Table of effective electron mass and band gap for crystals that contain tellurium

What follows is a table of effective electron mass and band gap for 7 crystals that contain tellurium, computed with r2SCAN+rVV10 in VASP. The crystal structures themselves had been relaxed beforehand with a different method, rVV10. Unlike the other columns, the mean atomic mass is simply worked out from the formula and is not a computed result.

| crystal | electron mass (mₑ) | band gap (eV) | mean atomic mass (u) |
|---|---|---|---|
| WTe2 (P6_3/mmc) | 0.47 | 0.9 | 146.35 |
| ScGe2SbTe5 (P3m1) | 0.40 | 0.4 | 105.55 |
| Ge4TeSe2S (Pm) | 0.35 | 0.8 | 76.02 |
| Ge6Sn2TeSe6S (Cm) | 0.30 | 0.9 | 81.67 |
| GeBi2Te2S2 (R3m) | 0.22 | 1.0 | 115.70 |
| GeBiSb3Te7 (P3m1) | 0.13 | 0.4 | 128.34 |
| GeBiSbTe4 (R-3m) | 0.11 | 0.5 | 130.54 |

Among the 3 crystals that contain antimony, the band gap averages 0.4 eV, while the other crystals average 0.9 eV. Knowing the effective electron mass of a crystal here tells you little about its band gap.